We calculated bulk modulus and Poisson's ratio for 15 crystals of space group R3m. The runs used MACE-MPA-0 in MACE 0.3.16. Results are in the table.

```
crystal     bulk modulus (GPa)  Poisson's ratio
ScAlGa2N4               217.64           0.2727
HfTiNb2Si4              122.34           0.2771
Co2NiCu                 179.32           0.2912
ZrHfCO                  215.55           0.2915
V2Ga2Fe3Co              196.28           0.2957
MgGa2O4                 159.18           0.2978
MnFeNiPt                132.53           0.3003
LuScO3                  153.21           0.3229
GaB3SbP3                109.09           0.3314
InBSb2                   38.96           0.3358
Bi5Sb3                   32.17           0.3493
Hg7Se5S2                 41.15           0.3542
Y2Pt2SbAs               104.78           0.3587
Al5As2P2N                90.77           0.3881
Cd2AgAuSb2               62.97           0.4257
```

The bulk modulus of ScAlGa2N4 is the highest in the set (217.64 GPa). The bulk modulus of Bi5Sb3 is the lowest (32.17 GPa). Sorting by bulk modulus roughly reverses the order by Poisson's ratio. A higher bulk modulus mostly means a lower Poisson's ratio. Compare V2Ga2Fe3Co and HfTiNb2Si4. Bulk modulus: 196.28 GPa and 122.34 GPa. Poisson's ratio: 0.2957 and 0.2771. So V2Ga2Fe3Co has the higher bulk modulus but the higher Poisson's ratio. Grouped by whether they contain antimony: mean bulk modulus is 69.59 GPa for the 5 that do and 150.80 GPa for those that do not.